Density and volume per atom computed for crystals that contain mercury

Table 1 gives calculated values of density and volume per atom for 10 crystals that contain mercury. The calculations used PBEsol+U and were run in Quantum ESPRESSO 7.5. The column of mean atomic masses is derived from the formulas, not from the calculations.

| crystal | structure | density (g/cm³) | volume per atom (Å³) | mean atomic mass (u) |
|---|---|---|---|---|
| ZnHgS2 | P3m1 | 6.144 | 22.3 | 83 |
| Zn3HgSe4 | P-4m2 | 6.185 | 23.9 | 89 |
| HgS | zinc blende | 7.583 | 25.5 | 116 |
| ZnHgSe2 | P3m1 | 6.868 | 25.6 | 106 |
| ZnHg3Se4 | Amm2 | 7.492 | 27.2 | 123 |
| HgCdSe2 | P-4m2 | 6.882 | 28.4 | 118 |
| Mg2ZnHgTe3S | Pmm2 | 5.157 | 29.4 | 91 |
| Mg2Hg2Te3S | Pmm2 | 5.755 | 31.2 | 108 |
| HgZnTe2 | P3m1 | 6.887 | 31.4 | 130 |
| ZnHg3Te4 | Amm2 | 7.389 | 33.1 | 147 |

ZnHg3Te4 shows the largest volume per atom in the table, with 33.1 Å³. ZnHgS2 lies at the other end, with 22.3 Å³. Where the mean atomic mass is higher, the volume per atom is usually larger as well. The trend does not hold for HgS relative to Mg2ZnHgTe3S. The mean atomic mass is higher for HgS (116 u) than for Mg2ZnHgTe3S (91 u). The volume per atom of HgS (25.5 Å³) is nonetheless smaller than that of Mg2ZnHgTe3S (29.4 Å³).